## Computed mean nearest-neighbour distance and density for crystals of space group Fm-3m

The table below lists the mean nearest-neighbour distance and density of 15 crystals of space group Fm-3m, as calculated with CHGNet 0.3.0 in the chgnet package.

```
crystal    mean nearest-neighbour distance (Å)  density (g/cm³)
Cs2GaAgF6                                 2.25            5.109
Ca6SnO8                                   2.28            3.648
ThB12                                     1.83            5.481
Rb2CoF6                                   2.10            3.578
Ba2TaRuO6                                 2.20            7.819
Sr2AlSbO6                                 2.11            5.735
Ba2HfTiO6                                 2.20            7.099
La2TiCdO6                                 2.14            6.489
Na2CoF6                                   2.01            3.153
Ba2YTaO6                                  2.24            6.824
Sr2VAlO6                                  2.08            5.115
Ba2ZrTiO6                                 2.20            5.958
K2NaInF6                                  2.31            3.297
K2FeAgF6                                  2.23            3.521
CaTi2GeO6                                 2.10            4.340
```

The values of density do not follow those of mean nearest-neighbour distance in any recognizable pattern here.